## Results for films with (110) faces: density of states near the Fermi level and work function

The following table holds density of states near the Fermi level and work function of 9 films with (110) faces, as computed with r2SCAN in GPAW. Before these calculations, another method, LDA, relaxes the crystal structures.

| crystal | crystal structure | film | DOS within 0.2 eV of the Fermi level (states/eV per atom) | work function (eV) |
|---|---|---|---|---|
| WMo4(110) | I4/m | 9.9 Å | 0.7 | 3.837 |
| TaC(110) | zinc blende | 10.1 Å | 0.3 | 3.990 |
| InIrBi(110) | half-Heusler | 4.6 Å | 0.6 | 4.333 |
| Hf7Ta2C9(110) | – | 14 Å, Ta at the surface | 0.3 | 4.364 |
| Al5Co2(110) | C2/m | 10.4 Å | 0.5 | 4.395 |
| TiRu(110) | CsCl type | 12.8 Å | 0.6 | 4.520 |
| TiNbGa2(110) | Pmmm | 11.4 Å | 0.8 | 4.601 |
| AlCo(110) | CsCl type | 9.9 Å | 0.5 | 4.925 |
| TiAu4(110) | I4/m | 13.6 Å | 0.5 | 5.011 |

In this table the work function and the density of states near the Fermi level show no clear relation.